A computational survey of lattice parameter a, density and minimum direct gap in crystals of space group I4mm that contain nitrogen

The table lists the lattice parameter a, density and minimum direct gap of 10 crystals of space group I4mm that contain nitrogen, calculated at the r2SCAN level with VASP. The mean atomic mass is fixed by the chemical formula and therefore does not depend on the calculations.

| crystal | a (Å) | density (g/cm³) | minimum direct gap (eV) | mean atomic mass (u) |
|---|---|---|---|---|
| Sc4GaIn2N7 | 3.21 | 5.903 | 0.73 | 41 |
| Sc3AlGaN5 | 3.11 | 4.740 | 0.75 | 30 |
| AlGaInN3 | 2.94 | 6.437 | 1.98 | 42 |
| ZrHfN2O | 4.00 | 5.961 | 2.53 | 63 |
| HfTiN2O | 3.88 | 5.737 | 1.79 | 54 |
| HfGeN2O | 3.82 | 6.468 | 1.31 | 59 |
| Sc4AlIn2N7 | 3.19 | 5.532 | 0.62 | 38 |
| YScInN3 | 3.33 | 6.178 | 1.09 | 48 |
| YSc4Al2N7 | 3.19 | 4.433 | 0.18 | 30 |
| ScGaInN3 | 3.20 | 6.628 | 1.54 | 45 |

Of all entries, ZrHfN2O shows the largest lattice parameter a, 4.00 Å, whereas the lattice parameter a of AlGaInN3, 2.94 Å, is the smallest. With some exceptions, the crystals with a higher mean atomic mass also show a larger lattice parameter a. One departure from the trend concerns AlGaInN3 and YSc4Al2N7: the mean atomic mass of AlGaInN3 is higher (42 u versus 30 u), yet its lattice parameter a (2.94 Å) is smaller than that of YSc4Al2N7 (3.19 Å). Separating the 3 crystals that contain oxygen from the rest gives mean lattice parameter a values of 3.90 Å and 3.17 Å, respectively.